A table of minimum direct gaps for crystals of space group C2/m

For this table we took 6 crystals of space group C2/m and ran mBJ calculations in VASP 6.6.1 to get their minimum direct gaps. We did not relax the structures in these runs. That had been done beforehand with PBEsol. The mean atomic mass was simply worked out from each formula and was not part of the calculated results.

```
crystal    mean atomic mass (u)  minimum direct gap (eV)
AlGaAg2O4                 47.06                    2.530
WSi2GeO8                  36.72                    0.561
SnPb4Te5                 158.55                    0.854
RbTaO3                    62.88                    4.978
Li2LaBiS4                 61.25                    2.846
Pb2OF5                    65.67                    2.189
```

Looking down the minimum direct gap column, RbTaO3 came out on top with 4.978 eV, while WSi2GeO8 was at the other end with 0.561 eV. Here minimum direct gap did not follow mean atomic mass in either direction in any clear way.